## Films that contain aluminium: density of states near the Fermi level, mean nearest-neighbour distance and work function

Below are the density of states near the Fermi level, mean nearest-neighbour distance and work function of 10 films that contain aluminium. All values were calculated with LDA using the unnamed plane-wave code.

| crystal | crystal structure | film | DOS within 0.2 eV of the Fermi level (states/eV per atom) | mean nearest-neighbour distance (Å) | work function (eV) |
|---|---|---|---|---|---|
| Al2CoCu(010) | Cmmm | 9.8 Å | 0.783 | 2.3762 | 4.74 |
| Al3In2(111) | – | 12 Å, In at the surface | 0.460 | 2.8351 | 4.01 |
| Al5Ag(001) | P2/m | 13.9 Å | 0.428 | 2.7820 | 4.20 |
| Al6CuIrMo(100) | I4mm | 8.0 Å | 0.495 | 2.4659 | 4.57 |
| HfAl3(100) | I4/mmm | 3.9 Å | 0.579 | 2.6751 | 4.22 |
| Al2CoNi(110) | P4/mmm | 7.9 Å | 0.585 | 2.3883 | 5.03 |
| Ti2Al3(111) | – | 12 Å, Ti at the surface | 0.978 | 2.7459 | 4.60 |
| AlCu(010) | C2/m | 8.0 Å | 0.330 | 2.4381 | 4.86 |
| Al3GaIn2As6(100) | C2/m | 13.6 Å | 0.304 | 2.5719 | 4.57 |
| Mn3Al3Ir2(0001) | – | 8 Å, Al at the surface | 0.862 | 2.4365 | 4.82 |

Crystals with a larger work function mostly have a smaller mean nearest-neighbour distance. AlCu(010) and Al2CoCu(010) go against this tendency. The work function of AlCu(010) is larger (4.86 eV against 4.74 eV), but its mean nearest-neighbour distance is larger (2.4381 Å against 2.3762 Å). The largest mean nearest-neighbour distance in the table belongs to Al3In2(111) (2.8351 Å), the smallest to Al2CoCu(010) (2.3762 Å).